## Progress table: density, elastic constant C33 and maximum zone-centre phonon frequency without LO shift of crystals of space group P3m1

I have now computed density, elastic constant C33 and maximum zone-centre phonon frequency without LO shift for 7 crystals of space group P3m1 with PET-OMAD-S, running UPET 0.3.1, and the results are collected in the following table.

<table>
<tr><th>crystal</th><th>density (g/cm³)</th><th>C33 (GPa)</th><th>max. phonon at Γ, no LO shift (cm⁻¹)</th></tr>
<tr><td>TaWCO</td><td>13.082</td><td>481</td><td>755.05</td></tr>
<tr><td>TaNbC</td><td>11.540</td><td>373</td><td>647.27</td></tr>
<tr><td>BaSrHgBi2</td><td>7.751</td><td>50</td><td>120.01</td></tr>
<tr><td>AlWPC</td><td>6.907</td><td>178</td><td>583.33</td></tr>
<tr><td>Zn2CdHgSe4</td><td>6.224</td><td>102</td><td>223.01</td></tr>
<tr><td>NaBSe2</td><td>3.856</td><td>113</td><td>738.47</td></tr>
<tr><td>Al2InP2N</td><td>3.650</td><td>180</td><td>675.20</td></tr>
</table>

On the whole, a higher elastic constant C33 is mostly found in the crystals whose maximum zone-centre phonon frequency without LO shift is higher. The trend fails for NaBSe2 and TaNbC. NaBSe2 leads in maximum zone-centre phonon frequency without LO shift, 738.47 cm⁻¹ to 647.27 cm⁻¹, and yet its elastic constant C33 of 113 GPa is lower than the 373 GPa of TaNbC. The 3 crystals that contain carbon have a mean elastic constant C33 of 344 GPa, while the others average 111 GPa. The elastic constant C33 ranges from 50 GPa for BaSrHgBi2 to 481 GPa for TaWCO.